Computed electron affinity and maximum atomic spin moment of single layers

For 17 single layers, the table gives the electron affinity and maximum atomic spin moment. The values come from calculations with r2SCAN+rVV10, carried out in the unnamed code.

| crystal | electron affinity (eV) | max. spin moment of an atom (μB) |
|---|---|---|
| MnCl3 | 6.4 | 3.592 |
| CrClO | 4.8 | 2.436 |
| VCrP2Se8 | 5.1 | 2.884 |
| CrBr2 | 4.3 | 3.553 |
| NiBr2 | 4.8 | 1.538 |
| MnSb2F12 | 5.6 | 4.245 |
| CoMoTeO6 | 4.8 | 2.644 |
| NiHgCl4 | 5.1 | 1.611 |
| Li3Ga2FeS6 | 5.9 | 3.630 |
| CrH2O2 | 1.8 | 2.963 |
| Cr2InFeI4O4 | 5.0 | 3.792 |
| CdNiCl4 | 5.1 | 1.614 |
| MgNiCl4 | 5.1 | 1.607 |
| CrCl3 | 4.8 | 2.702 |
| CrSBr | 5.4 | 2.776 |
| HfTiVS6 | 6.1 | 1.017 |
| CoCl2 | 5.3 | 2.603 |

The maximum atomic spin moment and the electron affinity show no clear relation in this table. A mean electron affinity of 4.1 eV holds for the 4 crystals that contain oxygen. The rest have a mean of 5.3 eV.